# The effective electron mass and bulk modulus of crystals that contain oxygen

For 12 crystals that contain oxygen, the table gives the effective electron mass and bulk modulus as calculated with LDA. The calculations were run in SIESTA 5.4.2.

```
crystal	structure	electron mass (mₑ)	bulk modulus (GPa)
ScNbSiGeO8	I-4m2	2.09	227.9
BaSiO3	cubic perovskite	0.26	207.8
Mg2SiGeO6	C2/m	0.37	201.5
SrHfO3	cubic perovskite	0.44	189.9
ScInO3	R3c	0.40	185.4
MgGa4CdO8	F-43m	0.24	183.3
BaSrScTaO6	F-43m	0.51	179.2
Sr2ZrSnO6	C2/m	0.49	169.5
Mg4SiSnO8	F-43m	0.33	165.1
Zn3CdO4	P-43m	0.09	151.3
YAgO2	R-3m	0.61	123.5
LiBiO3	R3c	0.50	95.9
```

For these crystals, the bulk modulus does not follow the effective electron mass in any clear way. Taken together, the 3 crystals in the table that contain scandium have a mean effective electron mass of 1.00 mₑ. For the other crystals, the mean is 0.37 mₑ. The largest effective electron mass in the table belongs to ScNbSiGeO8 (2.09 mₑ), and the smallest to Zn3CdO4 (0.09 mₑ).